## Calculated density and lattice parameter a for crystals of space group Ama2 that contain oxygen

The density and lattice parameter a of 14 crystals of space group Ama2 that contain oxygen were calculated with MACE-MPA-0 in MACE and are gathered in the table that follows.

```
crystal,density (g/cm³),a (Å)
Ga2PbO4,6.1,8.7565
Al2PbO4,5.2,8.6214
CaCO3,2.6,8.5519
SiO2,2.1,8.4244
SrTaNO2,7.8,8.1600
La2YNbO7,5.9,7.7741
Lu2ScTaO7,8.3,7.3080
MgSnO2,4.6,7.1504
CaMgO2,2.6,7.1282
GaCd2AgO4,6.2,7.0376
MgZnO2,3.9,6.5727
MgCoO2,3.8,6.5500
MgCuO2,4.0,6.4829
KLi2AuO2,5.0,5.7215
```

Whatever the density, the lattice parameter a varies without any evident dependence on it in this set. The 5 crystals that contain magnesium have a mean lattice parameter a of 6.7768 Å, while the remaining ones average 7.8173 Å. The largest lattice parameter a in the set belongs to Ga2PbO4 (8.7565 Å), and the smallest belongs to KLi2AuO2 (5.7215 Å).